### Electron affinity and band gap across films with (100) faces

This page collects 12 films with (100) faces together with their electron affinity and band gap, which we calculated with SCAN using GPAW 26.7.0. The geometries were taken from an earlier relaxation with PBE.

```
crystal         crystal structure                    film  electron affinity (eV)  band gap (eV)
Ga2InAsP2(100)                  –  8 Å, As at the surface                     3.9          1.478
GaAlP2(100)                 P-4m2                  17.5 Å                     4.4          1.423
GeSn(100)                    Pmm2        11.0 Å, H-capped                     4.3          0.339
AlGa4P5(100)                 Imm2                   7.8 Å                     4.1          1.616
GaInN2(100)                Pmn2_1                  10.2 Å                     4.7          1.019
GaIn2N3(100)                I-4m2                   5.2 Å                     4.8          0.617
Ga2O3(100)                   C2/m                  18.2 Å                     4.9          2.503
Si3Ge2Sn(100)                Imm2         4.1 Å, H-capped                     3.3          1.761
LiAgF2(100)                Pmn2_1                   9.4 Å                     4.8          1.464
Al2Ga3As5(100)               Imm2                   8.1 Å                     4.0          1.376
Ga2AsP(100)                  C2/m                  13.1 Å                     4.4          0.345
TiO2(100)                    C2/m                  11.7 Å                     4.6          3.231
```

The largest electron affinity in the table belongs to Ga2O3(100) (4.9 eV), and the smallest to Si3Ge2Sn(100) (3.3 eV). No clear trend links the band gap to the electron affinity in the data shown here. Ga2InAsP2(100) and LiAgF2(100) match closely in band gap (1.478 eV versus 1.464 eV) but are well apart in electron affinity, where Ga2InAsP2(100) has 3.9 eV and LiAgF2(100) has 4.8 eV.